Band gaps of crystals of space group P3m1 that contain selenium

This table summarises the band gaps of 7 crystals of space group P3m1 that contain selenium. The values are not measured but were calculated with RPBE in SIESTA 5.4.2. The crystal structures had been relaxed beforehand with PBE. Of the quantities listed, only the mean atomic mass is independent of the calculations, since it is fixed by the formula.

```
crystal,band gap (eV),mean atomic mass (u)
Zn2Cd2HgSe5,0.290,95.1
Be2Cd2HgSe5,0.294,83.8
Cd2HgSeS2,0.455,94.8
Mg2Cd2HgSe5,0.550,86.9
LiGaSeS,1.010,46.9
Mg2Cd2TeSe3,1.183,79.7
NaGaSeS,1.204,50.9
```

Of the crystals listed, NaGaSeS has the largest band gap, at 1.204 eV, and Zn2Cd2HgSe5 the smallest band gap, at 0.290 eV. The mean atomic mass and the band gap move in opposite directions in most cases, though not in every pair of crystals.

Cd2HgSeS2 departs from this tendency. Its mean atomic mass is higher than that of Be2Cd2HgSe5 (94.8 u against 83.8 u), yet its band gap is larger (0.455 eV against 0.294 eV). The mean band gap is 0.397 eV among the 4 crystals that contain mercury and 1.132 eV among those that do not.